The table lists the density of states near the Fermi level and defect formation energy of 20 point defects in crystals that contain tin. All values were calculated with PBEsol in VASP.

\begin{tabular}{lrrrr}
\hline
crystal & crystal structure & defect & DOS within 0.4 eV of the Fermi level (states/eV per atom) & defect formation energy (eV) \\
\hline
Si3Ge3SnC & P3m1 & C-on-Si antisite (site 1 of 3), cell of 32 atoms & 0.096 & 2.12 \\
Si4GeSnC4 & R3m & Si vacancy (site 3 of 4), cell of 29 atoms & 0.110 & -1.25 \\
Si3GeSnC3 & Cm & Si-on-Ge antisite, cell of 32 atoms & 0.140 & -0.13 \\
Ge2Sn3C & P3m1 & Ge-on-C antisite, cell of 24 atoms & 0.147 & -2.76 \\
Si2GeSnC2 & P3m1 & Cu interstitial, cell of 25 atoms & 0.174 & 2.20 \\
Si2Ge3Sn & P3m1 & Ge vacancy (next to 4 Si), cell of 23 atoms & 0.237 & 2.42 \\
Li3Ag3Sn2 & Pmm2 & Sn interstitial, −1\% biaxial strain in the (001) plane, cell of 33 atoms & 0.242 & 1.66 \\
SiGe3Sn4 & P3m1 & Si vacancy, cell of 31 atoms & 0.262 & -0.01 \\
MgCu4Sn & F-43m & Cu vacancy, cell of 23 atoms & 0.292 & 1.19 \\
SiSn9 & R3m & Sn vacancy (site 7 of 9), cell of 29 atoms & 0.305 & 1.60 \\
CdSnSb2 & P3m1 & Sb-on-Sn antisite, cell of 36 atoms & 0.314 & 0.66 \\
CdAuSn2 & P-3m1 & Au-on-Sn antisite, cell of 36 atoms & 0.368 & 0.29 \\
CuPtSn2 & P-6m2 & Cu vacancy, cell of 31 atoms & 0.394 & 0.55 \\
GeSnSb4Te8 & P-1 & Ge-on-Sb antisite (site 2 of 2), cell of 28 atoms & 0.427 & 0.03 \\
Ir3SnO8 & P2/m & Sn-on-Ir antisite (site 2 of 2), cell of 24 atoms & 0.432 & -1.65 \\
CdSnAs2 & R-3m & As-on-Sn antisite, cell of 28 atoms & 0.508 & 0.48 \\
Ni4CuAuSn2 & R-3m & Cu-on-Au antisite, cell of 32 atoms & 0.520 & -0.01 \\
Sc3SnC & Pm-3m & Sn vacancy, cell of 34 atoms & 0.618 & 4.88 \\
FeRu2Sn & Heusler & Fe-on-Ru antisite, cell of 32 atoms & 0.746 & 0.08 \\
Ni3Sn & Pmmn & Ni vacancy (site 2 of 2), cell of 31 atoms & 0.782 & 0.50 \\
\hline
\end{tabular}

The defect formation energy and the density of states near the Fermi level show no clear relation in this table. The defect formation energy is highest for the Sn vacancy in Sc3SnC (4.88 eV) and lowest for the Ge-on-C antisite in Ge2Sn3C (-2.76 eV). Defect energies refer to neutral defects, with atoms exchanged with the pure elements.